### Computed defect formation energy and maximum gap near the Fermi level for cadmium vacancies in crystals that contain sulfur

For 8 cadmium vacancies in crystals that contain sulfur I calculated defect formation energy and maximum gap near the Fermi level with PBE. The runs were done in Quantum ESPRESSO 7.5, and the results are in the table.

```
crystal    crystal structure                                                defect  defect formation energy (eV)  max. gap near the Fermi level (eV)
In2CdS4               spinel                          Cd vacancy, cell of 27 atoms                           3.7                               1.064
ZnCd5Se5S                 Pm            Cd vacancy (site 5 of 5), cell of 23 atoms                           3.2                               0.718
Cd6Se5S                   Cm            Cd vacancy (site 5 of 6), cell of 23 atoms                           3.4                               0.704
Cd3TeSeS                P3m1  Cd vacancy (next to 3 Se and 1 Te), cell of 23 atoms                           2.7                               0.563
Cd2SeSO8                  Pm            Cd vacancy (site 2 of 2), cell of 23 atoms                           5.6                               2.503
Cd4Te2SeS               P3m1           Cd vacancy (next to 4 Te), cell of 31 atoms                           2.1                               0.252
Lu2CdS4               spinel                          Cd vacancy, cell of 27 atoms                           3.9                               1.585
Ga2CdS4                  I-4                          Cd vacancy, cell of 34 atoms                           3.9                               1.894
```

The largest maximum gap near the Fermi level in the table belongs to the Cd vacancy in Cd2SeSO8 (2.503 eV), the smallest to the Cd vacancy in Cd4Te2SeS (0.252 eV). There is a positive tendency between maximum gap near the Fermi level and defect formation energy. Where the maximum gap near the Fermi level is larger, the defect formation energy is mostly higher too. The Cd vacancy in ZnCd5Se5S and the Cd vacancy in Cd6Se5S do not fit the tendency. The maximum gap near the Fermi level of the Cd vacancy in ZnCd5Se5S is larger (0.718 eV against 0.704 eV), while its defect formation energy is lower (3.2 eV against 3.4 eV).

The energies are for neutral defects, and atoms added or removed are exchanged with the pure elements.